# Crystals that contain bismuth: calculated density and volume per atom

We calculated the density and volume per atom of 13 crystals that contain bismuth with SevenNet-l3i5, using SevenNet 0.13.0, and the results are collected in the table. The mean atomic mass comes straight from the formula and is not an outcome of the calculations. Calculations of this kind do not show whether all of these crystals can be made, and some of them exist only on paper.

```
crystal,structure,mean atomic mass (u),density (g/cm³),volume per atom (Å³)
NiBiO3,R-3c,63.1,9.2,11.4
LuScAlBiO6,R3,55.2,7.4,12.4
AlBiO3,R3,56.8,7.5,12.5
Rh2Bi2O7,Fd-3m,66.9,8.7,12.8
Ba2TaBiO6,C2/m,76.1,7.8,16.2
Ni6Sn2BiSb,Pmm2,92.0,9.4,16.3
Mn2Cu2BiAs,P4mm,86.8,8.6,16.8
NaBiCl2F2,P4mm,56.8,5.2,18.0
NiBi,NiAs type,133.8,11.2,19.8
SrAuBi,P6_3/mmc,164.5,8.8,31.1
Na3Bi2,C2/c,97.4,5.1,31.7
Sr2ZnBi2,Ibam,131.7,6.3,34.8
Cs2TlBiBr6,Fm-3m,115.9,4.3,44.3
```

- Of all the crystals listed, Cs2TlBiBr6 has the largest volume per atom (44.3 Å³) and NiBiO3 the smallest (11.4 Å³).
- As a rule, though not a strict one, the crystals with a larger volume per atom are also those with a higher mean atomic mass.
- The tendency does not always hold. For NaBiCl2F2 the volume per atom is 18.0 Å³, for Ba2TaBiO6 it is 16.2 Å³. The mean atomic mass of NaBiCl2F2 is 56.8 u, which is lower than the 76.1 u of Ba2TaBiO6.
- If we separate out the 5 crystals that contain oxygen, their mean volume per atom is 13.1 Å³, against 26.6 Å³ for the rest.